**Computed values of gap between filled and empty levels and defect formation energy for point defects in crystals that contain zinc**

The table below contains 9 point defects in crystals that contain zinc, together with their gap between filled and empty levels and defect formation energy as calculated in Quantum ESPRESSO with PBEsol.

```
crystal    crystal structure                                             defect  gap between filled and empty levels (eV)  defect formation energy (eV)
Mg3ZnS4                Pm-3m                  Zn interstitial, cell of 33 atoms                                      0.03                         1.967
ZnCdHgSe3               Imm2                       Zn vacancy, cell of 29 atoms                                      0.00                         2.947
ZnHgS2                  P3m1                       Hg vacancy, cell of 35 atoms                                      0.00                         2.133
Mg3Zn2O5                R-3m  Zn-on-Mg antisite (site 1 of 2), cell of 40 atoms                                      2.41                         2.844
Mg2ZnO3                P-3m1                Zn-on-Mg antisite, cell of 24 atoms                                      2.63                         2.821
ZnS                      R3m          S vacancy (site 5 of 5), cell of 29 atoms                                      2.04                         3.688
TiZnO3                   R-3                       Ti vacancy, cell of 39 atoms                                      0.00                        14.349
Zn3TeSeS                P3m1                 Te-on-S antisite, cell of 24 atoms                                      0.51                         0.810
MgZnAl4O8              F-43m                   H interstitial, cell of 29 atoms                                      0.74                         2.925
```

In this set of crystals, the gap between filled and empty levels does not follow the defect formation energy in any recognizable way.

All defects considered are neutral. Their energies are given for atoms exchanged with the pure elements.